**Table of crystals of three elements with maximum zone-centre phonon frequency without LO shift, density of states near the Fermi level and density**

Below are 9 crystals of three elements with their maximum zone-centre phonon frequency without LO shift, density of states near the Fermi level and density. All values are calculated: r2SCAN, run in the unnamed plane-wave code.

| crystal | structure | max. phonon at Γ, no LO shift (cm⁻¹) | DOS within 0.2 eV of the Fermi level (states/eV per atom) | density (g/cm³) |
|---|---|---|---|---|
| La2CuAu | P4/mmm | 112 | 0.8 | 8.7 |
| Hg2TeS | P4/mmm | 165 | 0.4 | 9.4 |
| AlCuAu2 | I-4m2 | 219 | 0.2 | 13.3 |
| FeNiPd2 | P4/mmm | 235 | 0.6 | 10.2 |
| Mg3ZnIn2 | P-62m | 239 | 0.4 | 4.7 |
| V2Zn5In | C222 | 243 | 0.3 | 7.2 |
| GaFe2Co | F-43m | 280 | 0.7 | 8.5 |
| Ti3NbN4 | Pm-3m | 573 | 0.4 | 6.2 |
| Ti3CN2 | P-3m1 | 659 | 0.4 | 5.2 |

The density ranges from 4.7 g/cm³ for Mg3ZnIn2 to 13.3 g/cm³ for AlCuAu2. Where the maximum zone-centre phonon frequency without LO shift is higher, the density is mostly lower. Compare AlCuAu2 and La2CuAu. The maximum zone-centre phonon frequency without LO shift of AlCuAu2 is higher (219 cm⁻¹ against 112 cm⁻¹), but its density, 13.3 g/cm³, is higher than that of La2CuAu, 8.7 g/cm³.